**Calculated values for crystals with the cubic perovskite structure: minimum direct gaps**

Collected below are the minimum direct gaps of 14 crystals with the cubic perovskite structure, obtained from HSE06@PBE calculations carried out with GPAW. Before these calculations, all structures were relaxed with r2SCAN. The column for mean atomic mass stands apart from the others, being derived from the formula rather than calculated.

\begin{tabular}{lrr}
\hline
crystal & mean atomic mass (u) & minimum direct gap (eV) \\
\hline
BaSnO3 & 60.81 & 2.94 \\
CaSnO3 & 41.36 & 4.59 \\
CsSnI3 & 126.46 & 0.83 \\
NaNbO3 & 32.78 & 4.31 \\
KTaO3 & 53.61 & 4.53 \\
CsMgF3 & 42.84 & 9.05 \\
SnPbO3 & 74.78 & 4.15 \\
LaAlO3 & 42.78 & 5.34 \\
KZnF3 & 32.29 & 7.91 \\
TlGeI3 & 131.54 & 0.58 \\
KPbCl3 & 70.53 & 2.76 \\
LiNbO3 & 29.57 & 4.38 \\
SrSnO3 & 50.87 & 4.00 \\
CsPbF3 & 79.42 & 3.75 \\
\hline
\end{tabular}

A higher mean atomic mass generally goes along with a smaller minimum direct gap in this table. The tendency is not without exceptions. Thus CsMgF3 has a higher mean atomic mass than LiNbO3 (42.84 u against 29.57 u), yet its minimum direct gap is larger: 9.05 eV compared with 4.38 eV. No crystal in the table exceeds CsMgF3 in minimum direct gap (9.05 eV), and none falls below TlGeI3 (0.58 eV). Splitting the table, one finds a mean minimum direct gap of 6.90 eV among the 3 crystals that contain fluorine and of 3.49 eV among the others.